### Band gaps in crystals that contain sodium

Below you find the band gaps of 14 crystals that contain sodium. None of these values were measured. They were calculated with PBE+rVV10L in VASP 6.6.1. The crystal structures were relaxed before these calculations. This was done with another method, PBEsol. Note the mean atomic mass in the table. It depends only on the formula and is not a calculation result.

| crystal | band gap (eV) | mean atomic mass (u) |
|---|---|---|
| Na2LiScF6 (Fm-3m) | 6.113 | 21 |
| Na2ScAgF6 (Fm-3m) | 1.739 | 31 |
| Na3AgF4 (Pm-3m) | 1.115 | 32 |
| Na2ScInF6 (Fm-3m) | 2.312 | 32 |
| NaNbO3 (R3m) | 2.482 | 33 |
| Na2ScAuF6 (Fm-3m) | 0.765 | 40 |
| NaCuI2O6 (Pc) | 1.151 | 44 |
| Na2Cu3AgCl6 (P31m) | 0.802 | 46 |
| NaAgI2O6 (Pc) | 2.124 | 48 |
| NaAg3F4 (Pm-3m) | 0.000 | 53 |
| NaCu3Ag2Cl6 (P31m) | 0.585 | 54 |
| Cs4NaLiSb2Cl12 (I4/mmm) | 1.073 | 62 |
| NaAuO2 (Cmcm) | 1.096 | 63 |
| NaYAg5Ir5 (Cmm2) | 0.000 | 134 |

Now compare the mean atomic mass with the band gap. Crystals with a higher mean atomic mass mostly have a smaller band gap. This is a tendency, not a strict rule. The trend has exceptions, and NaNbO3 and Na2ScAgF6 are one example. NaNbO3 has a higher mean atomic mass than Na2ScAgF6 (33 u versus 31 u). Still, the band gap of NaNbO3 is larger (2.482 eV versus 1.739 eV). Let us compare averages. The 4 crystals that contain scandium have a mean band gap of 2.732 eV. The rest have a mean band gap of 1.043 eV.

One caution applies here. Some of these crystals exist only on paper. Calculations of this kind do not tell us whether all of them can be made.